For 6 crystals of three elements, the formation energy and net spin moment per atom were calculated with r2SCAN using GPAW 26.7.0, and the results are given below. The column for the mean atomic mass is derived from the chemical formula of each crystal.

| crystal | structure | mean atomic mass (u) | formation energy (eV/atom) | net moment per atom (μB) |
|---|---|---|---|---|
| MnSiO3 | R-3 | 26.2 | −2.43 | 0.00 |
| VWO5 | Pmn2_1 | 45.0 | −2.39 | 0.14 |
| Ca2RuO4 | Cmce | 35.0 | −2.36 | 0.29 |
| CdCo2Ge | Heusler | 75.7 | 0.28 | 0.42 |
| RbVBr3 | P6_3/mmc | 75.2 | −1.71 | 0.60 |
| Fe6NiPt | P-6m2 | 73.6 | −0.02 | 2.35 |

Of all entries, Fe6NiPt has the largest net spin moment per atom, at 2.35 μB, and MnSiO3 the smallest, at 0.00 μB. In general, a higher formation energy goes with a larger net spin moment per atom in this table, although the relation does not hold for every pair. One deviation is found for CdCo2Ge and RbVBr3. The formation energy is 0.28 eV/atom for CdCo2Ge and −1.71 eV/atom for RbVBr3, while the net spin moment per atom is 0.42 μB and 0.60 μB, so the net spin moment per atom of CdCo2Ge is smaller despite its higher formation energy. Averaged over the 3 crystals that contain oxygen, the net spin moment per atom is 0.14 μB. For the other crystals the average is 1.12 μB.